Below are 9 crystals that contain yttrium with their band gaps. We computed them with PBE, using GPAW with local orbitals. Unlike the other columns, the mean atomic mass follows directly from the formula.

| crystal | structure | band gap (eV) | mean atomic mass (u) |
|---|---|---|---|
| YTlGe | Cmcm | 0.000 | 121.97 |
| YAuGe | P6_3mc | 0.000 | 119.50 |
| Y2GaSn2As | Amm2 | 0.000 | 93.31 |
| YCu | CsCl type | 0.000 | 76.23 |
| YTaO4 | P-4m2 | 2.240 | 55.64 |
| KYS2 | R-3m | 2.471 | 48.03 |
| Y2ZrO5 | Cmcm | 4.434 | 43.63 |
| Y2TiO5 | Cmcm | 3.114 | 38.21 |
| Y2SiGeO7 | Cm | 4.382 | 35.50 |

- Crystals that contain oxygen (4 of them) average 3.542 eV in band gap, the rest 0.494 eV.
- Crystals with a larger band gap mostly have a lower mean atomic mass.
- The trend fails for Y2ZrO5 and Y2TiO5. Y2ZrO5 has the larger band gap of the two, 4.434 eV against 3.114 eV. Still, its mean atomic mass is higher, at 43.63 u against 38.21 u.

Band gaps from PBE are usually smaller than measured ones.